Computed Poisson's ratio and band gap of crystals that contain calcium

Listed here are 17 crystals that contain calcium together with their Poisson's ratio and band gap, each obtained from a PBE calculation in CP2K.

```
crystal,Poisson's ratio,band gap (eV)
CaTaO3 (cubic perovskite),0.35,0.00
CaZnO2 (P-6m2),0.35,0.72
CaNbO3 (cubic perovskite),0.33,0.00
CaPd2 (cubic Laves),0.32,0.00
CaY (CsCl type),0.31,0.00
CaPt2 (cubic Laves),0.30,0.00
BaCa2Ti3O9 (Cmmm),0.29,1.73
CaCuO2 (P4/mmm),0.28,0.00
CaAs2O6 (P-31m),0.26,2.90
CaCd2As2 (P-3m1),0.26,0.17
Ca3GeAs (Pm-3m),0.25,0.00
Ca3GeP (Pm-3m),0.24,0.00
Ca3GeN (Pm-3m),0.22,0.00
SrCaH4 (P4/mmm),0.21,0.40
Ca6SnPbO2 (Fm-3m),0.17,0.00
Ca3PN (Pm-3m),0.17,0.80
Ca3BiN (Pm-3m),0.16,0.33
```

Within this table there is no discernible connection between the Poisson's ratio and the band gap. The 3 crystals that contain nitrogen have a mean Poisson's ratio of 0.18, while the remaining ones average 0.28. For Ca3GeN 0.22, Ca3GeP 0.24, Ca3GeAs 0.25, the Poisson's ratio climbs at every step as the changing element moves further down its group.